Crystals of space group Pm-3m that contain carbon: elastic constant C44 and lattice parameter a

Here are elastic constant C44 and lattice parameter a of 6 crystals of space group Pm-3m that contain carbon. Every number comes from a PET-OMat-S calculation in UPET.

```
crystal	C44 (GPa)	a (Å)
Ni3AgC	47.71	3.823
Ni3HgC	42.87	3.872
Nb4C3N	112.09	4.493
Hf3NbC4	162.22	4.606
Zr3NbC4	152.16	4.652
Zr3HfC4	147.25	4.693
```

The lattice parameter a of Zr3HfC4 is the largest in the set (4.693 Å), and that of Ni3AgC is the smallest (3.823 Å). In most cases, the crystal with the larger lattice parameter a also has the higher elastic constant C44. The tendency breaks for Zr3HfC4 and Hf3NbC4. Although the lattice parameter a of Zr3HfC4 (4.693 Å) is larger than that of Hf3NbC4 (4.606 Å), the elastic constant C44 of Zr3HfC4 (147.25 GPa) is lower than that of Hf3NbC4 (162.22 GPa). The 3 crystals that contain niobium have a mean lattice parameter a of 4.584 Å, the rest a mean of 4.129 Å.